## Computed electron affinity, band gap and ionisation energy for films with (010) faces

The data set covers 8 films with (010) faces. For each of them it gives the electron affinity, band gap and ionisation energy, calculated with LDA using GPAW 26.7.0. For the crystal structures, a prior relaxation with PBE was used.

| crystal | crystal structure | film | electron affinity (eV) | band gap (eV) | ionisation energy (eV) |
|---|---|---|---|---|---|
| SiGe(010) | Amm2 | 13.9 Å, H-capped | 3.765 | 0.76 | 4.5 |
| Si2P2O(010) | Cmc2_1 | 12.7 Å | 4.216 | 0.99 | 5.2 |
| Ga4As3P(010) | Cm | 4.0 Å | 3.818 | 1.61 | 5.4 |
| Al4As3F3(010) | Cm | 7.9 Å | 3.984 | 1.76 | 5.7 |
| ScInS3(010) | Cm | 5.7 Å | 4.827 | 1.11 | 5.9 |
| Si2GeN4(010) | P2_1/m | 7.5 Å | 5.215 | 0.89 | 6.1 |
| Si2N2O(010) | Cmc2_1 | 8.3 Å | 3.625 | 3.00 | 6.6 |
| HfO2(010) | Pca2_1 | 5.1 Å | 4.197 | 3.33 | 7.5 |

Of all entries, HfO2(010) has the largest band gap (3.33 eV) and SiGe(010) the smallest (0.76 eV). Across the table, a larger band gap is mostly found in crystals whose ionisation energy is higher. One exception is Si2GeN4(010): its ionisation energy is higher than that of Ga4As3P(010) (6.1 eV against 5.4 eV), yet its band gap is smaller, at 0.89 eV against 1.61 eV. Averaged over the 3 crystals that contain oxygen, the band gap is 2.44 eV, against 1.23 eV for the rest.